The table below lists formation energy and band gap for 11 crystals of space group C2/m. All values were calculated at the r2SCAN level with GPAW.

| crystal | formation energy (eV/atom) | band gap (eV) |
|---|---|---|
| Si3Sn2 | 0.1141 | 0.430 |
| Nb3Mo4 | −0.1249 | 0.000 |
| Ta3Mo4 | −0.1827 | 0.000 |
| Al5Cu4Ag | −0.1868 | 0.000 |
| ZrPtSn2S8 | −0.7816 | 0.850 |
| LiAgBi2I8 | −0.7846 | 1.214 |
| Hf2TaC3 | −1.0336 | 0.000 |
| Li2ScBiS4 | −1.4413 | 1.849 |
| LaAl2Cu3O6 | −2.1791 | 2.232 |
| CaV2O6 | −2.7864 | 3.161 |
| Ta2O5 | −2.9264 | 3.649 |

Splitting the table by whether the crystals contain oxygen gives mean band gaps of 3.014 eV for those 3 crystals and 0.543 eV for the others. There is a tendency for the formation energy to be lower in crystals whose band gap is larger, with some exceptions. Si3Sn2 and Al5Cu4Ag do not follow this tendency. Si3Sn2 has the larger band gap (0.430 eV against 0.000 eV), but its formation energy (0.1141 eV/atom) is higher than that of Al5Cu4Ag (−0.1868 eV/atom).